## Distance to the site's neighbours and substitution energy of point defects in crystals that contain nickel

Below are 11 point defects in crystals that contain nickel. For each, the table gives distance to the site's neighbours and substitution energy, calculated with PET-OMat-S in UPET 0.3.1.

| crystal | crystal structure | defect | mean distance to neighbours (Å) | substitution energy (eV) |
|---|---|---|---|---|
| NiAs2 | Pnnm | Co-doped, cell of 24 atoms | 2.35 | -0.050 |
| FeNiAs4 | R-3m | P-doped, cell of 24 atoms | 2.43 | 0.029 |
| TiNiSi2 | Pmmm | Co-doped, cell of 32 atoms | 2.61 | 0.122 |
| Al3CoNiPt | C2/m | Pd-doped, cell of 24 atoms | 2.75 | 0.251 |
| NiCu2 | fluorite | Mn-doped, cell of 24 atoms | 2.44 | 0.263 |
| NiPtSi2 | P4mm | Fe-doped, cell of 32 atoms | 2.36 | 0.356 |
| ThNi | Pnma | Cu-doped, cell of 32 atoms | 2.93 | 0.586 |
| LaNi2Ge2 | I4/mmm | Fe-doped, cell of 25 atoms | 2.40 | 0.609 |
| Al2CoNi | P4/mmm | Zn-doped, cell of 32 atoms | 2.56 | 1.427 |
| NiWP | P-62m | S-doped, cell of 27 atoms | 2.22 | 1.786 |
| CoNi2S4 | I4_1/amd | Bi-doped, cell of 28 atoms | 2.59 | 2.287 |

The highest substitution energy belongs to Bi-doped CoNi2S4 (2.287 eV). The lowest substitution energy belongs to Co-doped NiAs2 (-0.050 eV). In this table, distance to the site's neighbours and substitution energy show no clear relation. The 3 crystals that contain cobalt have a mean substitution energy of 1.322 eV. The others average 0.463 eV.

Two points about the defects. They are neutral, and their energies assume atoms are exchanged with the pure elements.